# Results for crystals that contain silicon: mean nearest-neighbour distance and Debye temperature

The table below lists the mean nearest-neighbour distance and Debye temperature of 7 crystals that contain silicon, calculated with PBEsol in Quantum ESPRESSO.

| crystal | structure | mean nearest-neighbour distance (Å) | elastic Debye temperature (K) |
|---|---|---|---|
| Si3GeO8 | Cmmm | 1.781 | 1020.23 |
| TiSiO4 | Pmmm | 1.835 | 903.27 |
| HfTi3Ni4Si4 | P-43m | 2.398 | 531.28 |
| SiGe | R-3m | 2.391 | 449.36 |
| Hf3TiNi4Si4 | P-43m | 2.443 | 446.06 |
| Si3Sn | P-4m2 | 2.431 | 411.29 |
| ZrPd2Si2 | I4/mmm | 2.470 | 375.90 |

There is a general tendency for the Debye temperature to be lower in crystals whose mean nearest-neighbour distance is larger, with some departures. One departure from the trend: HfTi3Ni4Si4 has a larger mean nearest-neighbour distance than SiGe (2.398 Å versus 2.391 Å), while its Debye temperature is higher (531.28 K versus 449.36 K).